## Calculated values of outward shift of the neighbours, maximum shift of a host atom and density of states near the Fermi level across point defects in crystals that contain zirconium

The table below lists the calculated outward shift of the neighbours, maximum shift of a host atom and density of states near the Fermi level of 11 point defects in crystals that contain zirconium. All values were obtained with PBE in Quantum ESPRESSO.

| crystal | crystal structure | defect | mean outward shift of neighbours (Å) | max. shift of a host atom (Å) | DOS within 0.4 eV of the Fermi level (states/eV per atom) |
|---|---|---|---|---|---|
| ZrHfMo4 | F-43m | Zr vacancy, cell of 23 atoms | -0.011 | 0.01 | 0.820 |
| ZrHfN2 | P-6m2 | Zr-on-Hf antisite, cell of 36 atoms | 0.020 | 0.02 | 0.260 |
| ZrVSi | P4/nmm | V vacancy, cell of 23 atoms | -0.015 | 0.03 | 0.685 |
| ZrN | I4/mmm | N vacancy, −0.75% biaxial strain in the (001) plane, cell of 31 atoms | 0.040 | 0.05 | 0.358 |
| ZrTaC2 | P4/mmm | Zr-on-Ta antisite, cell of 32 atoms | 0.049 | 0.05 | 0.252 |
| ZrTiC2 | R-3m | Ti-on-Zr antisite, cell of 28 atoms | -0.060 | 0.06 | 0.171 |
| ZrTa2C3 | P-3m1 | C vacancy (next to 3 Ta and 3 Zr), cell of 23 atoms | 0.061 | 0.08 | 0.315 |
| ZrTiNbN3 | I4mm | Nb-on-Ti antisite, −1% biaxial strain in the (001) plane, cell of 30 atoms | 0.053 | 0.09 | 0.389 |
| ZrAs | P6_3/mmc | As vacancy (site 2 of 2), cell of 31 atoms | 0.084 | 0.10 | 0.426 |
| ZrTiVN3 | P3m1 | N vacancy (next to 3 Ti and 3 V), cell of 23 atoms | 0.080 | 0.10 | 0.488 |
| Zr2CN | P-3m1 | C vacancy (site 1 of 2), cell of 35 atoms | 0.107 | 0.13 | 0.276 |

The largest maximum shift of a host atom in the table belongs to the C vacancy in Zr2CN (0.13 Å), and the smallest belongs to the Zr vacancy in ZrHfMo4 (0.01 Å). The outward shift of the neighbours and the maximum shift of a host atom largely move together, so a larger outward shift of the neighbours mostly comes with a larger maximum shift of a host atom. The trend does not hold for the Zr-on-Hf antisite in ZrHfN2 and the Ti-on-Zr antisite in ZrTiC2. Although the outward shift of the neighbours of the Zr-on-Hf antisite in ZrHfN2, 0.020 Å, is larger than that of the Ti-on-Zr antisite in ZrTiC2, -0.060 Å, its maximum shift of a host atom is smaller, at 0.02 Å against 0.06 Å.